For 7 crystals that contain oxygen, the effective hole mass, band gap and effective electron mass were calculated at the LDA level in SIESTA 5.4.2. The results are tabulated below. The crystal structures had been relaxed with PBE beforehand. The mean atomic mass listed was obtained from the formula of each crystal.

```
crystal	structure	mean atomic mass (u)	hole mass (mₑ)	band gap (eV)	electron mass (mₑ)
YNbO4	P2/c	41	1.7	3.3	1.9
Hf3SnO8	Pmm2	65	1.4	2.4	0.4
BaZrAl2O6	P4/mmm	38	0.8	1.6	0.6
KScSn2O6	Amm2	42	1.6	0.6	0.2
TaSn2BiO6	Fm-3m	72	0.3	0.5	0.3
ZrHfO4	Pc	56	1.8	3.7	1.9
HfCdO3	Cm	68	1.5	2.0	0.3
```

ZrHfO4 came out with the largest band gap, 3.7 eV. At the other end, TaSn2BiO6 gave 0.5 eV. Crystals with a larger effective electron mass generally had a larger band gap as well. The trend did not hold for BaZrAl2O6 compared with Hf3SnO8. Although BaZrAl2O6 had the larger effective electron mass (0.6 mₑ versus 0.4 mₑ), its band gap (1.6 eV) was smaller than that of Hf3SnO8 (2.4 eV). With LDA, calculated band gaps were usually underestimated compared with measurement.